**Density and mean nearest-neighbour distance of crystals of two elements: calculated values**

This table gives calculated values of the density and mean nearest-neighbour distance for 13 crystals of two elements. The calculations used PET-MAD-S 1.6 and were carried out in UPET 0.3.1. Of the quantities listed, the mean atomic mass alone is taken from the formula and not from the calculations.

| crystal | structure | density (g/cm³) | mean atomic mass (u) | mean nearest-neighbour distance (Å) |
|---|---|---|---|---|
| VIr3 | Cu3Au type | 18.8 | 157 | 2.697 |
| Nb3Pb | Pm-3n | 10.5 | 121 | 2.759 |
| MgAu | NiAs type | 8.9 | 111 | 2.755 |
| CoSb3 | Im-3 | 7.6 | 106 | 2.528 |
| BeAu | CsCl type | 13.1 | 103 | 2.568 |
| ZnIn | CsCl type | 7.4 | 90 | 2.972 |
| SnP | P-3m1 | 4.9 | 75 | 2.424 |
| HfO2 | Pbcn | 9.5 | 70 | 2.037 |
| Nb2N | CdI2 type | 8.1 | 67 | 2.186 |
| LuB2 | P6/mmm | 9.9 | 66 | 2.111 |
| SbS2 | C2/c | 4.2 | 62 | 2.518 |
| SiGe2 | P3m1 | 4.4 | 58 | 2.409 |
| V2H | C2/m | 6.0 | 34 | 1.778 |

The mean atomic mass and the mean nearest-neighbour distance vary largely in the same direction: a higher mean atomic mass usually coincides with a larger mean nearest-neighbour distance. One deviation concerns VIr3 and ZnIn. The mean atomic mass is higher for VIr3, at 157 u against 90 u, but the mean nearest-neighbour distance of VIr3, 2.697 Å, is smaller than that of ZnIn, 2.972 Å. In the comparison of HfO2 with SbS2, the expected relation is again not observed: HfO2 shows the higher mean atomic mass (70 u versus 62 u), and yet its mean nearest-neighbour distance of 2.037 Å is smaller than the value of 2.518 Å for SbS2.